**Results for single layers: electron affinity and ionisation energy**

The table lists the electron affinity and ionisation energy of 6 single layers, calculated with PBE in GPAW 26.7.0.

```
crystal	electron affinity (eV)	ionisation energy (eV)
ZrTi3S8	5.71	5.969
WMoO4	5.42	6.510
InGeBiSe4	4.97	5.664
GaIn3Se4	4.76	5.843
Ga6Te2SeS3	4.00	5.702
Pb4Se3S	3.16	4.458
```

WMoO4 has the highest ionisation energy in the table, at 6.510 eV, and Pb4Se3S the lowest, at 4.458 eV. Ranking the crystals by ionisation energy and by electron affinity gives broadly similar orders, with a higher ionisation energy usually meaning a larger electron affinity. WMoO4 departs from this tendency: its ionisation energy is higher than that of ZrTi3S8 (6.510 eV against 5.969 eV), yet its electron affinity is smaller (5.42 eV against 5.71 eV). Among the 3 crystals that contain sulfur, the mean ionisation energy is 5.376 eV, against 6.006 eV for all other entries.